### Films that contain magnesium: mean nearest-neighbour distance and surface energy

Calculations with SevenNet-l3i5+D3(BJ) in SevenNet 0.13.0 supply the mean nearest-neighbour distance and surface energy of 9 films that contain magnesium, which the following table sets side by side.

```
crystal	crystal structure	film	mean nearest-neighbour distance (Å)	surface energy (J/m²)
MgGeO3(100)	C2/m	5.3 Å	1.87	0.957
Mg4NiO5(100)	C2/m	12.8 Å	2.01	3.360
Mg4TeSe3(010)	Cm	10.7 Å	2.55	0.609
MgTiO3(001)	C2/m	12.7 Å	1.91	0.961
MgZnO2(11-20)	R-3m	6.0 Å	2.02	2.065
MgSiAs2(110)	I-42d	8.4 Å	2.40	0.850
Mg3Se2S(100)	I-4m2	8.3 Å	2.47	0.702
Mg5TeSe3S(100)	Imm2	6.4 Å	2.51	0.667
MgGeN2(11-20)	P3m1	4.8 Å	1.86	1.590
```

The table shows an opposing tendency: a higher surface energy usually goes with a smaller mean nearest-neighbour distance. Compare MgZnO2(11-20) with MgGeO3(100). The surface energy is higher for MgZnO2(11-20), 2.065 J/m² against 0.957 J/m², and still the mean nearest-neighbour distance of MgZnO2(11-20) is larger: 2.02 Å against 1.87 Å. The highest surface energy belongs to Mg4NiO5(100) (3.360 J/m²) and the lowest to Mg4TeSe3(010) (0.609 J/m²). Split the table in two: 3 crystals contain selenium and average a surface energy of 0.659 J/m², and the remaining ones average 1.631 J/m².